This data set lists the bulk modulus and formation energy of 13 crystals of three elements. All values were calculated with MACE-MPA-0 in MACE.

| crystal | bulk modulus (GPa) | formation energy (eV/atom) |
|---|---|---|
| MnZn2Te3 (Imm2) | 41 | -0.376 |
| Sc2Ti2S7 (C2/m) | 44 | -1.414 |
| Fe2SnPb (P-6m2) | 95 | 0.191 |
| CdCo2Hg (Heusler) | 110 | 0.446 |
| Al7Cu4Ir (Pmmm) | 110 | -0.200 |
| Nb5Se3S (Cm) | 125 | -0.750 |
| Ti2AlAs (Imm2) | 137 | -0.502 |
| TaSiC2 (P-4m2) | 154 | 0.102 |
| ErNbO4 (Cmmm) | 164 | -3.181 |
| TiTaMo2 (Heusler) | 180 | -0.124 |
| Mn2FeCo (Pmm2) | 206 | 0.008 |
| Co3Pd3Mo2 (Pmmm) | 216 | 0.127 |
| Ta3NbRh12 (Im-3m) | 280 | -0.589 |

Across the set, bulk modulus ranges from 41 GPa for MnZn2Te3 to 280 GPa for Ta3NbRh12. Within this table, bulk modulus and formation energy show no clear relationship. The 3 crystals that contain tantalum have a mean bulk modulus of 205 GPa. For the remaining entries the mean is 125 GPa.